Crystals of space group P3m1, calculated band gaps

For 11 crystals of space group P3m1, the table gives the band gaps, as calculated with AM05 in Quantum ESPRESSO 7.5. Structural relaxation was done separately, with LDA. Mean atomic mass: taken from the formula, not from the calculations.

<table>
<tr><th>crystal</th><th>mean atomic mass (u)</th><th>band gap (eV)</th></tr>
<tr><td>B2PN</td><td>17</td><td>0.000</td></tr>
<tr><td>B2AsN</td><td>28</td><td>0.000</td></tr>
<tr><td>HfSiC2</td><td>58</td><td>1.180</td></tr>
<tr><td>B6Sb5P</td><td>59</td><td>0.451</td></tr>
<tr><td>Zn5HgS6</td><td>60</td><td>1.019</td></tr>
<tr><td>B6Sb5As</td><td>62</td><td>0.650</td></tr>
<tr><td>Hf2TiNb3N6</td><td>64</td><td>0.000</td></tr>
<tr><td>Hf2Nb3VN6</td><td>64</td><td>0.000</td></tr>
<tr><td>TaNbMo2C2</td><td>82</td><td>0.000</td></tr>
<tr><td>Zn5HgSe6</td><td>83</td><td>0.402</td></tr>
<tr><td>Zn5HgTe6</td><td>108</td><td>0.703</td></tr>
</table>

The mean atomic mass does not follow the band gap in any clear way. Down the group, the band gap has no steady direction: Zn5HgS6 1.019 eV, Zn5HgSe6 0.402 eV, Zn5HgTe6 0.703 eV. AM05 band gaps: usually smaller than measured.